Density and mean nearest-neighbour distance across crystals of two elements

This section reports the density and mean nearest-neighbour distance of 10 crystals of two elements. The values were computed at the Vashishta level using LAMMPS 22 Jul 2025. The column of mean atomic masses is derived from the formula, not from the calculations.

\begin{tabular}{lrrrr}
\hline
crystal & structure & density (g/cm³) & mean nearest-neighbour distance (Å) & mean atomic mass (u) \\
\hline
SiO2 & I4/mmm & 1.9 & 1.6043 & 20.03 \\
SiO2 & C2 & 1.9 & 1.5945 & 20.03 \\
SiO2 & I-42d & 2.3 & 1.5978 & 20.03 \\
SiO2 & Cc & 2.3 & 1.5919 & 20.03 \\
SiO2 & C222\_1 & 2.3 & 1.5950 & 20.03 \\
SiO2 & P2\_1 & 2.3 & 1.5951 & 20.03 \\
SiO2 & P4\_32\_12 & 2.5 & 1.5931 & 20.03 \\
SiO2 & P4\_12\_12 & 2.5 & 1.5932 & 20.03 \\
InP & P4\_2/mnm & 4.4 & 2.5585 & 72.90 \\
InP & zinc blende & 4.8 & 2.5411 & 72.90 \\
\hline
\end{tabular}

Where the mean atomic mass is higher, the mean nearest-neighbour distance is mostly larger too. The mean nearest-neighbour distance ranges from 1.5919 Å for SiO2 (Cc) to 2.5585 Å for InP (P4_2/mnm).